Using PBE in SIESTA 5.4.2, we computed the elastic constant C33 and mean nearest-neighbour distance of 12 crystals that contain indium. The table summarizes what came out.

| crystal | C33 (GPa) | mean nearest-neighbour distance (Å) |
|---|---|---|
| ScIn3O6 (R3) | 200 | 2.1351 |
| GaInSb2 (R-3m) | 57 | 2.9659 |
| InAlSb2 (R3m) | 85 | 2.7435 |
| ScInO3 (R32) | 213 | 2.1235 |
| GaInCdSe4 (I-4) | 45 | 2.5378 |
| Sc2Al2InN5 (R-3m) | 438 | 2.1812 |
| AlIn2Sb3 (I-4m2) | 61 | 2.8017 |
| InAlSb2 (P-4m2) | 66 | 2.7598 |
| YIn2N3 (P-3m1) | 282 | 2.3977 |
| AlIn2AsP2 (P3m1) | 123 | 2.5335 |
| InAgO2 (R-3m) | 270 | 2.1431 |
| InCuO2 (R-3m) | 289 | 1.9515 |

The elastic constant C33 spans a range from 45 GPa for GaInCdSe4 up to 438 GPa for Sc2Al2InN5. In most rows, a higher elastic constant C33 is paired with a smaller mean nearest-neighbour distance. Treat this as a tendency, not a rule. Sc2Al2InN5 and ScInO3 go against this tendency. The elastic constant C33 of Sc2Al2InN5 (438 GPa) is higher than that of ScInO3 (213 GPa), yet its mean nearest-neighbour distance (2.1812 Å) is larger than the mean nearest-neighbour distance of ScInO3 (2.1235 Å). YIn2N3 and ScIn3O6 are a further exception. The elastic constant C33 is higher for YIn2N3 (282 GPa) than for ScIn3O6 (200 GPa), but the mean nearest-neighbour distance does not follow, since 2.3977 Å for YIn2N3 is larger than 2.1351 Å for ScIn3O6. The mean elastic constant C33 is 67 GPa among the 4 crystals that contain antimony and 232 GPa among those that do not.